## Computed surface energy, minimum direct gap, ionisation energy and mean nearest-neighbour distance of films that contain lead

Using the unnamed code and PBEsol, the surface energy, minimum direct gap, ionisation energy and mean nearest-neighbour distance were calculated for 11 films that contain lead. The results are tabulated below.

| crystal | crystal structure | film | surface energy (J/m²) | minimum direct gap (eV) | ionisation energy (eV) | mean nearest-neighbour distance (Å) |
|---|---|---|---|---|---|---|
| Pb2Bi2Te5(010) | Cm | 9.5 Å | 0.3 | 0.33 | 4.8 | 3.02 |
| CdPb4Te5(110) | I4/m | 14.2 Å | 0.3 | 0.83 | 4.5 | 2.99 |
| Pb2TeSe(001) | C2/m | 14.5 Å | 0.4 | 0.50 | 4.1 | 2.98 |
| SnPb2Se3(100) | Immm | 8.5 Å | 0.3 | 0.85 | 4.5 | 2.79 |
| Pb5TeSeS3(11-20) | R3m | 4.3 Å | 0.3 | 1.59 | 4.8 | 2.75 |
| Pb3SeS2(010) | Immm | 6.0 Å | 0.2 | 1.36 | 4.4 | 2.71 |
| Cd4PbS5(010) | C2/m | 7.8 Å | 0.6 | 1.12 | 5.0 | 2.55 |
| SiGe2Pb(11-20) | P3m1 | 10.4 Å | 0.7 | 0.37 | 4.6 | 2.48 |
| WPbS4(001) | I4_1/a | 11.6 Å | 0.1 | 0.92 | 6.1 | 2.31 |
| Pb3O4(100) | Pbam | 10.2 Å | 0.3 | 1.51 | 6.1 | 2.22 |
| PbSO3(010) | P2_1/m | 10.6 Å | 0.4 | 3.06 | 6.1 | 1.73 |

Averaged over the 4 crystals that contain selenium, the ionisation energy is 4.5 eV. The remaining crystals average 5.3 eV. A higher ionisation energy usually goes with a smaller mean nearest-neighbour distance in this table. One departure concerns Pb2Bi2Te5(010) and Pb3SeS2(010). The ionisation energy is 4.8 eV for Pb2Bi2Te5(010) and 4.4 eV for Pb3SeS2(010), while the mean nearest-neighbour distance is 3.02 Å and 2.71 Å respectively, so the mean nearest-neighbour distance of Pb2Bi2Te5(010) is larger despite the higher ionisation energy.